We run PBEsol calculations in VASP on 8 single layers and collect their electron affinity and minimum direct gap in the table below.

```
crystal      electron affinity (eV)  minimum direct gap (eV)
BiSb3Te2Se4                   4.744                     1.10
Hf4TiSe10                     5.283                     0.21
ZrI2                          3.696                     0.54
Hf3TiS8                       5.579                     0.56
BePO3                         3.536                     3.62
InCl3                         4.171                     3.99
MgBi2Se4                      4.224                     1.46
RbI                           1.654                     4.00
```

The electron affinity runs from 1.654 eV for RbI up to 5.579 eV for Hf3TiS8. The table shows a clear tendency. Crystals whose minimum direct gap is larger mostly have an electron affinity that is smaller.

Compare BiSb3Te2Se4 with ZrI2. With 1.10 eV against 0.54 eV, BiSb3Te2Se4 has the larger minimum direct gap, yet its electron affinity of 4.744 eV comes out larger than the 3.696 eV we find for ZrI2. InCl3 and RbI have almost the same minimum direct gap, 3.99 eV and 4.00 eV, but their electron affinity differs clearly: 4.171 eV against 1.654 eV.